## Computed electron affinity, ionisation energy and minimum direct gap of films that contain selenium

We calculated the electron affinity, ionisation energy and minimum direct gap of 8 films that contain selenium with WC in GPAW 26.7.0, and the table collects the results. Before these calculations, the crystal structures had been relaxed with PBEsol.

```
crystal            crystal structure                    film  electron affinity (eV)  ionisation energy (eV)  minimum direct gap (eV)
Sn2Pb3Te3Se2(010)               Imm2                  12.5 Å                    3.66                    4.19                    0.537
Sb4Te5Se(010)                   C2/m                   8.5 Å                    4.17                    4.77                    0.702
Hg2TeSe(110)                       –  9 Å, Te at the surface                    4.32                    4.80                    0.479
Ga2HgSe2(010)                      –  9 Å, Se at the surface                    4.17                    4.98                    0.813
Bi2Se3(100)                     Pnma                   5.8 Å                    4.51                    5.45                    1.166
MgCdSe2(11-20)                   R3m                   6.4 Å                    3.83                    5.82                    1.995
ZnSe(11-20)                 wurtzite                   8.0 Å                    3.66                    5.87                    2.212
MgZnSe2(11-20)                   R3m                  10.2 Å                    3.77                    5.91                    2.136
```

The ionisation energy and the minimum direct gap tend to rise together: a higher ionisation energy usually means a larger minimum direct gap. The tendency does not hold for Hg2TeSe(110) and Sn2Pb3Te3Se2(010). Although Hg2TeSe(110) has the higher ionisation energy, 4.80 eV compared with 4.19 eV, its minimum direct gap of 0.479 eV is smaller than the 0.537 eV of Sn2Pb3Te3Se2(010).

Averaged over the 3 crystals that contain tellurium, the minimum direct gap is 0.573 eV. For the remaining crystals the mean is 1.664 eV. The largest minimum direct gap belongs to ZnSe(11-20), at 2.212 eV. The smallest belongs to Hg2TeSe(110), at 0.479 eV.